## Calculated effective electron mass and volume per atom of crystals that contain zinc

In this exercise we work with 6 crystals that contain zinc, whose effective electron mass and volume per atom were computed at the LAK level in VASP. The mean atomic mass is not a calculated result: it follows directly from the formula.

| crystal | structure | electron mass (mₑ) | volume per atom (Å³) | mean atomic mass (u) |
|---|---|---|---|---|
| MgZn3Te4 | Pmm2 | 0.138 | 31.239 | 91 |
| MgZn3Se4 | Pmm2 | 0.167 | 24.480 | 67 |
| Zn5TeSeS3 | Imm2 | 0.177 | 22.772 | 63 |
| MgZn3S4 | Pmm2 | 0.236 | 20.919 | 44 |
| ZnPbS2 | R-3m | 0.242 | 21.997 | 84 |
| MgZn3O4 | Pmm2 | 0.258 | 12.197 | 36 |

Reading down the column, MgZn3O4 has the largest effective electron mass, 0.258 mₑ, and MgZn3Te4 the smallest, 0.138 mₑ. As a rule, though not without exceptions, a larger effective electron mass goes with a smaller volume per atom in this table. Against the tendency, ZnPbS2 combines a larger effective electron mass than MgZn3S4 (0.242 mₑ against 0.236 mₑ) with a volume per atom that is larger (21.997 Å³ against 20.919 Å³).